## Calculated band gaps of crystals of three elements

Calculated values of the band gaps for 15 crystals of three elements are summarized below. The calculations used rSCAN as implemented in Quantum ESPRESSO 7.5. The crystal structures had been relaxed with r2SCAN before these calculations. Only the mean atomic mass is not a computed quantity here, as it is determined by the formula.

| crystal | mean atomic mass (u) | band gap (eV) |
|---|---|---|
| NaLi3Cl4 (Pm-3m) | 23.2 | 6.7 |
| Rb3SiH7 (P4/mbm) | 26.5 | 3.1 |
| YAlO3 (P6_3/mmc) | 32.8 | 4.2 |
| YOF (R-3m) | 41.3 | 5.5 |
| KIO3 (P1) | 42.8 | 3.3 |
| La2Ti2O7 (Fd-3m) | 44.1 | 3.4 |
| WMoO6 (Fm-3m) | 47.0 | 0.4 |
| BaSrO4 (Pmmn) | 48.2 | 2.9 |
| TaNbO5 (Pmc2_1) | 50.6 | 3.0 |
| BaClF (P4/nmm) | 63.9 | 6.0 |
| W2MoSi6 (C222) | 70.2 | 0.0 |
| RbVBr3 (P6_3/mmc) | 75.2 | 1.7 |
| BaAu2O4 (I4_1/a) | 85.0 | 1.8 |
| NbWMo (P3m1) | 124.2 | 0.0 |
| HfWN (Cm) | 125.4 | 0.0 |

A higher mean atomic mass is mostly accompanied by a smaller band gap in this set, though not in every case. Compared with Rb3SiH7, BaClF has a higher mean atomic mass (63.9 u versus 26.5 u) but a band gap that is larger (6.0 eV versus 3.1 eV), contrary to the general tendency. Averaged over the 4 crystals that contain tungsten, the band gap is 0.1 eV. For the remaining crystals, the average is 3.8 eV.